Here are 8 crystals of space group P-4 that contain nitrogen, each with its formation energy, lattice parameter c and mean nearest-neighbour distance as calculated by PBE. The calculations were run in VASP 6.6.1.

```
crystal	formation energy (eV/atom)	c (Å)	mean nearest-neighbour distance (Å)
Al4Ga3InN8	-0.8346	9.0519	1.9346
Y4AlGa3N8	-0.9758	8.5141	2.0542
Al3Ga3In2N8	-0.6194	9.2337	1.9604
Ga3In5N8	-0.0833	9.6593	2.0454
Sc4AlGa3N8	-1.0942	9.3995	2.0019
AlGa3As4N8	0.1512	10.7123	1.9280
AlGa3In4N8	-0.2554	9.5300	2.0132
Al5Ga3N8	-1.0423	8.9129	1.9155
```

The largest lattice parameter c belongs to AlGa3As4N8 (10.7123 Å), while Y4AlGa3N8 has the smallest (8.5141 Å). There is a general tendency in the table for a higher formation energy to go along with a larger lattice parameter c. One exception is Al4Ga3InN8. Its formation energy of -0.8346 eV/atom is higher than the -1.0942 eV/atom of Sc4AlGa3N8, but its lattice parameter c, at 9.0519 Å, is smaller than that of Sc4AlGa3N8, at 9.3995 Å.